Listed below are 11 crystals that contain lutetium with their band gap on the k-point mesh and net spin moment per atom, calculated in VASP 6.6.1 at the PBE+U level. A gap below 0.1 eV counts as zero.

| crystal | gap on the k-point mesh (eV) | net moment per atom (μB) |
|---|---|---|
| NaLuNi6O8 (P1) | 0.0 | 0.4 |
| Eu2Lu3Si3 (P6_3/mcm) | 0.0 | 1.8 |
| Lu2MnCoO6 (P2_1/c) | 1.5 | 0.6 |
| Gd2Lu3Si3 (P6_3/mcm) | 0.0 | 1.9 |
| LuV4Ni3O12 (R-3) | 0.8 | 0.3 |
| CaLuVO4 (Aem2) | 1.9 | 0.3 |
| SrLuFe4O7 (Cc) | 1.7 | 0.1 |
| CaLuMn2O6 (Pmc2_1) | 0.0 | 0.7 |
| Lu3VAl5O14 (P321) | 1.6 | 0.0 |
| NaLuNi2F8 (I422) | 4.3 | 0.3 |
| Eu2LuGe3 (Fddd) | 0.0 | 2.4 |

As a tendency, the crystals with the larger net spin moments per atom have the smaller band gaps on the k-point mesh. Compared with Lu3VAl5O14, NaLuNi2F8 has a larger net spin moment per atom (0.3 μB against 0.0 μB) but a band gap on the k-point mesh that is larger (4.3 eV against 1.6 eV). This pair runs against the tendency.